**Degrees of spin polarisation near the Fermi level in a set of crystals that contain silver**

The degrees of spin polarisation near the Fermi level shown here for 8 crystals that contain silver were obtained by calculation, with PBEsol as the method and CP2K as the program. The mean atomic mass is not a calculated result. It follows directly from the formula.

```json
[
  {"crystal": "Al2CoAg (P4mm)", "mean atomic mass (u)": 55.19, "degree of spin polarisation (%)": 12.58},
  {"crystal": "Co2CuAg (Cm)", "mean atomic mass (u)": 72.32, "degree of spin polarisation (%)": 62.80},
  {"crystal": "CoCu2Ag (Pmm2)", "mean atomic mass (u)": 73.47, "degree of spin polarisation (%)": 62.49},
  {"crystal": "NiAg (P4/mmm)", "mean atomic mass (u)": 83.28, "degree of spin polarisation (%)": 67.74},
  {"crystal": "CoAg (Cmmm)", "mean atomic mass (u)": 83.40, "degree of spin polarisation (%)": 73.50},
  {"crystal": "Co2CuAg3Sn2 (Amm2)", "mean atomic mass (u)": 92.81, "degree of spin polarisation (%)": 47.08},
  {"crystal": "AgRu (P4/mmm)", "mean atomic mass (u)": 104.47, "degree of spin polarisation (%)": 6.28},
  {"crystal": "MnAg2GeTe4 (I-42m)", "mean atomic mass (u)": 106.71, "degree of spin polarisation (%)": 28.84}
]
```

Knowing the mean atomic mass of a crystal in this table tells us little about its degree of spin polarisation near the Fermi level. The degree of spin polarisation near the Fermi level spans from 6.28 % for AgRu up to 73.50 % for CoAg.